### Calculated mean nearest-neighbour distance, density and density of states near the Fermi level for crystals that contain germanium

Calculations with r2SCAN+rVV10 in VASP gave the mean nearest-neighbour distance, density and density of states near the Fermi level of 20 crystals that contain germanium shown in the table.

| crystal | structure | mean nearest-neighbour distance (Å) | density (g/cm³) | DOS within 0.2 eV of the Fermi level (states/eV per atom) |
|---|---|---|---|---|
| BaGe2 | CdI2 type | 2.8328 | 5.7 | 0.106 |
| GeSn3Pb4 | Cm | 2.7957 | 7.2 | 0.161 |
| GeTe | P3m1 | 2.7502 | 5.4 | 0.119 |
| GeS | NiAs type | 2.7196 | 4.4 | 0.125 |
| Ta2Si3Ge | Amm2 | 2.6916 | 9.6 | 0.264 |
| Mo2Si3Ge | Amm2 | 2.5976 | 7.0 | 0.074 |
| Ge2Pb3C | I-4m2 | 2.5611 | 7.9 | 0.262 |
| Ga2Ge2S5 | P-3m1 | 2.5019 | 4.3 | 0.098 |
| CrCo2Ge | Heusler | 2.4589 | 8.8 | 0.476 |
| Ge2Sn3C | I-4m2 | 2.4568 | 5.9 | 0.102 |
| TaSi3Ge4 | P-43m | 2.4376 | 5.1 | 0.442 |
| Ni2Pt3Si3Ge2 | Cmmm | 2.4133 | 10.6 | 0.360 |
| MgGe2 | rutile | 2.3811 | 3.7 | 0.411 |
| CoPt3Si3Ge | Pm | 2.3660 | 11.6 | 0.265 |
| Ta4GeC3 | P-43m | 2.1520 | 10.7 | 0.339 |
| Si3Ge2PbC2 | P3m1 | 2.1468 | 5.8 | 0.150 |
| BaGeO3 | cubic perovskite | 2.1158 | 7.2 | 0.094 |
| ZrSi4Ge2C3 | R3m | 2.1030 | 4.5 | 0.275 |
| Ge2C3 | R3m | 1.7719 | 5.4 | 0.119 |
| GeH4 | Cmcm | 1.0632 | 3.0 | 0.125 |

The largest value of density of states near the Fermi level belongs to CrCo2Ge (0.476 states/eV per atom), the smallest to Mo2Si3Ge (0.074 states/eV per atom). Across the listed crystals, density of states near the Fermi level and density vary without a clear connection. With density of states near the Fermi level values of 0.262 states/eV per atom and 0.265 states/eV per atom, Ge2Pb3C and CoPt3Si3Ge are close in density of states near the Fermi level. Their density differs clearly: 7.9 g/cm³ against 11.6 g/cm³. For the 3 entries that contain tantalum, the mean density of states near the Fermi level is 0.348 states/eV per atom. It is 0.195 states/eV per atom for all other entries.